# Computed band gaps for crystals of space group F-43m

Using r2SCAN in GPAW, we calculated the band gaps of 18 crystals of space group F-43m, and the results are listed below. Before these calculations, the crystal structures were relaxed with PBE. Unlike the other columns, the mean atomic mass comes straight from the formula rather than from the calculations.

| crystal | band gap (eV) | mean atomic mass (u) |
|---|---|---|
| CsRbSiF6 | 7.79 | 40.05 |
| CsRbGeF6 | 6.79 | 45.00 |
| KBH4 | 6.57 | 8.99 |
| HfSiO4 | 5.36 | 45.10 |
| TlClO4 | 5.09 | 50.64 |
| KNaNbSbO6 | 2.84 | 37.27 |
| BaSrZrTiO6 | 2.80 | 46.00 |
| HgSO4 | 2.22 | 49.44 |
| CaHfMoO6 | 1.67 | 45.61 |
| TaMnAlCo | 0.42 | 80.45 |
| MnCoCuPb | 0.00 | 96.15 |
| AlCoCuIr | 0.00 | 85.42 |
| AlCoAgIr | 0.00 | 96.50 |
| Ni2AgSn | 0.00 | 85.99 |
| AlCoNiRu | 0.00 | 61.42 |
| V4AlTe8 | 0.00 | 96.27 |
| TiCoNiMo | 0.00 | 65.36 |
| Sc2AgSn | 0.00 | 79.12 |

A larger band gap mostly comes with a lower mean atomic mass in this table, though not in every case. Exceptions exist. Take TlClO4: its band gap, 5.09 eV, is larger than that of CaHfMoO6, 1.67 eV. Yet its mean atomic mass, 50.64 u, is higher than that of CaHfMoO6, 45.61 u. Likewise, the band gap of TaMnAlCo (0.42 eV) is larger than that of AlCoNiRu (0.00 eV), yet the mean atomic mass of TaMnAlCo is higher, at 80.45 u against 61.42 u. Splitting the table, the 6 entries that contain cobalt come out at a mean band gap of 0.07 eV, compared with 3.43 eV for the remainder.